Sheets that contain sulfur: minimum direct gap and layer spacing

In this experiment 12 sheets that contain sulfur were calculated with PBE+D3(BJ) in the unnamed code, and their minimum direct gap and layer spacing are set out below.

| crystal | form | minimum direct gap (eV) | layer spacing (Å) |
|---|---|---|---|
| SiS2 | 3 layers | 3.219 | 6.04 |
| HfS2 | 2 layers | 2.006 | 5.79 |
| HfSeS | 3 layers | 1.537 | 5.94 |
| W3Se2S4 | 2 layers | 1.455 | 6.18 |
| Mo3Se5S | 2 layers | 1.343 | 6.32 |
| Ga2SeS | 4 layers | 1.331 | 7.80 |
| NbReMoS6 | 3 layers | 1.098 | 6.04 |
| In2SeS | 3 layers | 1.020 | 8.23 |
| GaInTeS | turned 180°, S over Ga | 1.015 | 8.21 |
| Sn4Se5S3 | 2 layers | 0.858 | 5.95 |
| Bi2TeSeS | 3 layers | 0.513 | 9.55 |
| Sb4Te2SeS3 | 3 layers | 0.209 | 9.50 |

The minimum direct gap and the layer spacing broadly run against each other: crystals whose minimum direct gap is larger mostly have a smaller layer spacing. Mo3Se5S and Sn4Se5S3 do not fit the pattern. With 1.343 eV, Mo3Se5S has a larger minimum direct gap than Sn4Se5S3 with 0.858 eV, yet the layer spacing of Mo3Se5S (6.32 Å) is larger than that of Sn4Se5S3 (5.95 Å). A mean layer spacing of 9.09 Å is found for the 3 crystals that contain tellurium, and of 6.48 Å for the rest.